### Crystals that contain ytterbium: density and volume per atom

This table records the density and volume per atom calculated for 12 crystals that contain ytterbium. The unnamed code was used with r2SCAN throughout. The column of mean atomic mass was derived from the formulas alone.

| crystal | structure | mean atomic mass (u) | density (g/cm³) | volume per atom (Å³) |
|---|---|---|---|---|
| YbO | rock salt | 94.52 | 11.57 | 13.57 |
| YbSe | rock salt | 126.01 | 8.48 | 24.68 |
| Yb2SeS | P4/mmm | 114.28 | 8.21 | 23.11 |
| YbTe | rock salt | 150.32 | 8.08 | 30.88 |
| Yb4SeS3 | Pm-3m | 108.42 | 8.07 | 22.30 |
| YbS | rock salt | 102.56 | 7.94 | 21.46 |
| YbTlSeS | R3m | 122.12 | 7.63 | 26.59 |
| YbZrWO6 | P4mm | 60.46 | 7.33 | 13.70 |
| YbTiWO6 | P4mm | 55.64 | 7.28 | 12.69 |
| RbYb2TlSe2S2 | R3m | 107.25 | 6.49 | 27.44 |
| YbC6 | P6_3/mmc | 35.02 | 5.70 | 10.20 |
| RbYbSeS | R3m | 92.39 | 5.38 | 28.50 |

No crystal in the table had a volume per atom above that of YbTe, which was 30.88 Å³, or below that of YbC6, which was 10.20 Å³. Crystals with a higher mean atomic mass mostly had a larger volume per atom as well. Yb2SeS and RbYbSeS went against this. With a mean atomic mass of 114.28 u, Yb2SeS exceeded RbYbSeS, at 92.39 u, yet the volume per atom of Yb2SeS was 23.11 Å³ and thus smaller than the 28.50 Å³ of RbYbSeS. A further exception was found for YbSe and RbYb2TlSe2S2: YbSe had the higher mean atomic mass (126.01 u against 107.25 u), yet its volume per atom was smaller than that of RbYb2TlSe2S2 (24.68 Å³ against 27.44 Å³). For YbO 13.57 Å³, YbS 21.46 Å³, YbSe 24.68 Å³, YbTe 30.88 Å³, where only one element moved down its group, the volume per atom increased step by step. Averaged over the 3 crystals that contain oxygen, the volume per atom was 13.32 Å³. For the rest it was 23.91 Å³.